**Computed shortest interatomic distance, minimum direct gap and volume per atom for crystals of two elements**

Each of the 19 crystals of two elements below appears with its shortest interatomic distance, minimum direct gap and volume per atom. The values come from calculations with LDA in the unnamed code.

| crystal | structure | shortest distance (Å) | minimum direct gap (eV) | volume per atom (Å³) |
|---|---|---|---|---|
| BN | zinc blende | 1.550 | 8.83 | 5.74 |
| BN | wurtzite | 1.548 | 8.29 | 5.76 |
| Al2O3 | corundum | 1.844 | 6.43 | 8.32 |
| BeS | zinc blende | 2.077 | 5.49 | 13.79 |
| SiC | zinc blende | 1.874 | 4.53 | 10.14 |
| BeSe | zinc blende | 2.200 | 4.43 | 16.40 |
| SiC | wurtzite | 1.871 | 3.92 | 10.15 |
| HfO2 | fluorite | 2.166 | 3.66 | 10.42 |
| BeTe | zinc blende | 2.405 | 3.59 | 21.42 |
| BP | zinc blende | 1.944 | 3.43 | 11.32 |
| SiC | P6_3mc | 1.871 | 3.31 | 10.14 |
| MgSe | rock salt | 2.696 | 2.60 | 19.59 |
| TiO2 | anatase | 1.911 | 2.44 | 11.02 |
| MgTe | zinc blende | 2.757 | 2.38 | 32.28 |
| ZnS | wurtzite | 2.293 | 2.19 | 18.59 |
| GaP | zinc blende | 2.335 | 1.88 | 19.59 |
| Mg2Ge | antifluorite | 2.722 | 1.16 | 20.70 |
| InP | zinc blende | 2.523 | 0.58 | 24.73 |
| YN | rock salt | 2.410 | 0.37 | 14.00 |

The minimum direct gap ranges from 0.37 eV for YN to 8.83 eV for BN (zinc blende). The minimum direct gap and the shortest interatomic distance mostly move in opposite directions in this table. BeSe and SiC (P6_3mc) run against this trend: BeSe has the larger minimum direct gap (4.43 eV against 3.31 eV), yet its shortest interatomic distance is larger, 2.200 Å against 1.871 Å. Replacing one element by the next in its group lowers the minimum direct gap each time: BeS 5.49 eV, BeSe 4.43 eV, BeTe 3.59 eV. Of the crystals in the table, 3 contain boron. Their mean minimum direct gap is 6.85 eV, against 3.06 eV for the remainder.